Change in volume per atom, substitution energy and distance to the site's neighbours of chlorine-doped crystals

The table lists change in volume per atom, substitution energy and distance to the site's neighbours for 10 chlorine-doped crystals, calculated with MACE-MPA-0 in MACE.

```
crystal     crystal structure                                                                 defect  change in volume (%)  substitution energy (eV)  mean distance to neighbours (Å)
Ta4C3                     R3m                                             Cl-doped, cell of 28 atoms                 3.030                       3.9                           2.4260
Nb2CN                    Imm2                                             Cl-doped, cell of 32 atoms                 2.855                       2.5                           2.4256
Hf2TiN3                  Immm                                             Cl-doped, cell of 30 atoms                 2.727                       4.4                           2.4416
LaHf2AgO6              Pmn2_1                                             Cl-doped, cell of 40 atoms                 2.503                       2.8                           2.5336
Zr4O                      R-3                                             Cl-doped, cell of 30 atoms                 2.127                       4.6                           2.4594
In2Ag2Se3S                 C2                                             Cl-doped, cell of 32 atoms                 1.934                      −0.3                           3.0248
Be3Cd2TeS4                R3m                                             Cl-doped, cell of 30 atoms                 1.743                       0.6                           2.6046
Ga2CuAsSe2              I-4m2                                             Cl-doped, cell of 30 atoms                 1.075                       0.0                           2.8132
LiScS2                   R-3m                                             Cl-doped, cell of 28 atoms                 0.704                      −0.4                           2.7811
Mg2TeS                     Cm  Cl-doped, +2.4% biaxial strain in the (11-20) plane, cell of 32 atoms                −1.701                      −1.1                           2.8581
```

The largest change in volume per atom belongs to Cl-doped Ta4C3, at 3.030 %. The smallest belongs to Cl-doped Mg2TeS, at −1.701 %. Distance to the site's neighbours and change in volume per atom tend to move in opposite directions: where distance to the site's neighbours is larger, change in volume per atom is mostly smaller. Against the tendency: distance to the site's neighbours 3.0248 Å for Cl-doped In2Ag2Se3S and 2.7811 Å for Cl-doped LiScS2, change in volume per atom 1.934 % and 0.704 %. The change in volume per atom of Cl-doped In2Ag2Se3S is thus larger despite its larger distance to the site's neighbours. Of the crystals listed, 4 contain sulfur. Their mean change in volume per atom is 0.670 %, against 2.386 % for the others.

Defect energies are for neutral defects, with atoms exchanged with the pure elements.